## Computed formation energy, maximum zone-centre phonon frequency without LO shift, volume per atom and density for crystals that contain palladium

Below are 17 crystals that contain palladium with their formation energy, maximum zone-centre phonon frequency without LO shift, volume per atom and density. All values were calculated with SevenNet-0 in SevenNet 0.13.0.

| crystal | formation energy (eV/atom) | max. phonon at Γ, no LO shift (cm⁻¹) | volume per atom (Å³) | density (g/cm³) |
|---|---|---|---|---|
| Al2NiPd (P2_1/m) | -0.77 | 320 | 13.5 | 6.74 |
| SrCdCuPd (F-43m) | -0.24 | 134 | 21.4 | 7.16 |
| NiPdSiGe (Pm) | -0.47 | 341 | 14.3 | 7.71 |
| Pd2SiGe (Pmc2_1) | -0.51 | 304 | 15.7 | 8.27 |
| Mn6PdRuN2 (P4/mmm) | -0.22 | 569 | 11.3 | 8.33 |
| CoPdSi (Pm) | -0.54 | 394 | 12.8 | 8.38 |
| SrCaPd8Sn4 (I422) | -0.69 | 187 | 20.5 | 8.43 |
| Fe2CoPd (P-6m2) | -0.01 | 260 | 13.3 | 8.62 |
| Co3Pd3Si2Ge (P-6) | -0.50 | 340 | 13.0 | 8.90 |
| InNiPd (P4/nmm) | -0.20 | 221 | 16.2 | 9.56 |
| NiCuPdSb (Pmmm) | -0.19 | 181 | 14.9 | 9.77 |
| PdPtSe2 (P-3m1) | -0.24 | 138 | 19.1 | 9.97 |
| NiPd2Sn (Pmmn) | -0.38 | 194 | 15.5 | 10.47 |
| CoNiPd4Sn2 (Pmmm) | -0.33 | 188 | 15.4 | 10.50 |
| CoAu2Pd3Sn2 (Pmm2) | -0.21 | 154 | 16.9 | 12.38 |
| TaPd (CsCl type) | -0.19 | 92 | 17.1 | 13.97 |
| InAu2Pd (I-4m2) | -0.29 | 119 | 18.0 | 14.16 |

The volume per atom is largest for SrCdCuPd, at 21.4 Å³, and smallest for Mn6PdRuN2, at 11.3 Å³. In most cases a larger volume per atom goes with a lower maximum zone-centre phonon frequency without LO shift, although there are exceptions. InNiPd goes against this: its volume per atom is larger than that of NiCuPdSb (16.2 Å³ against 14.9 Å³), yet its maximum zone-centre phonon frequency without LO shift is higher (221 cm⁻¹ against 181 cm⁻¹). The mean volume per atom is 13.9 Å³ for the 4 crystals that contain silicon and 16.4 Å³ for all the others. Whether all of these crystals can be made is not something calculations like these can settle. Some of them exist only on paper.